Density, mean nearest-neighbour distance and formation energy of crystals that contain ruthenium

I calculated the density, mean nearest-neighbour distance and formation energy of 10 crystals that contain ruthenium with PET-OMat-S, using UPET 0.3.1, and collect the results in the table below. The mean atomic mass follows from the formula and does not depend on the calculations.

| crystal | structure | density (g/cm³) | mean atomic mass (u) | mean nearest-neighbour distance (Å) | formation energy (eV/atom) |
|---|---|---|---|---|---|
| NiCu2Ir2Ru3 | C222 | 13.713 | 109 | 2.63 | 0.15 |
| Al5Co3Ru2 | P-6m2 | 6.159 | 51 | 2.56 | 0.05 |
| Ni2PtRu | R-3m | 13.285 | 103 | 2.57 | 0.04 |
| Co4NiRuGe4 | P4/mmm | 9.161 | 69 | 2.50 | -0.04 |
| Ta4Co4NiRu | P4/mmm | 13.253 | 112 | 2.61 | -0.15 |
| CoRuSi2Ge2 | R-3m | 6.624 | 60 | 2.38 | -0.18 |
| CoRu5Si2Ge | Amm2 | 9.512 | 77 | 2.36 | -0.20 |
| ZrRuC | P-62m | 8.826 | 68 | 2.39 | -0.31 |
| Co3NiRuSi10 | Cm | 5.109 | 41 | 2.31 | -0.40 |
| Sc2TiRu3 | P-3m1 | 7.713 | 73 | 2.70 | -0.59 |

The density ranges from 5.109 g/cm³ for Co3NiRuSi10 to 13.713 g/cm³ for NiCu2Ir2Ru3. I observe a general tendency for the mean atomic mass to be higher in crystals whose density is higher, with some exceptions. This does not hold for NiCu2Ir2Ru3 and Ta4Co4NiRu. Although NiCu2Ir2Ru3 has the higher density (13.713 g/cm³ against 13.253 g/cm³), its mean atomic mass (109 u) is lower than that of Ta4Co4NiRu (112 u). The lower density of Ta4Co4NiRu compared with NiCu2Ir2Ru3, despite its heavier atoms, follows from its volume per atom: 14.0 Å³ for Ta4Co4NiRu against 13.2 Å³ for NiCu2Ir2Ru3.